# Table of electron affinity, band gap and ionisation energy: films that contain germanium

Below are the electron affinity, band gap and ionisation energy of 6 films that contain germanium, all calculated in PySCF 2.15.1 at the PBE level. The geometries come from an earlier relaxation with PBEsol.

| crystal | crystal structure | film | electron affinity (eV) | band gap (eV) | ionisation energy (eV) |
|---|---|---|---|---|---|
| SnGeSiC(11-20) | P3m1 | 3.7 Å | 4.14 | 0.7 | 4.85 |
| GeSnTeSe(110) | P4mm | 11.8 Å | 3.70 | 0.6 | 4.32 |
| GeTe(11-20) | R3m | 16.6 Å | 4.03 | 0.6 | 4.63 |
| TaGe2Sb(11-20) | R3m | 3.7 Å | 4.29 | 0.5 | 4.79 |
| Ge2SnTe3(010) | Cm | 6.4 Å | 4.21 | 0.5 | 4.68 |
| GeSnPCl(11-20) | R3m | 7.8 Å | 4.11 | 0.5 | 4.56 |

In most pairs of crystals, the one with the higher ionisation energy also has the larger electron affinity. The trend fails for SnGeSiC(11-20) against TaGe2Sb(11-20). With the higher ionisation energy (4.85 eV against 4.79 eV), SnGeSiC(11-20) has the smaller electron affinity (4.14 eV against 4.29 eV).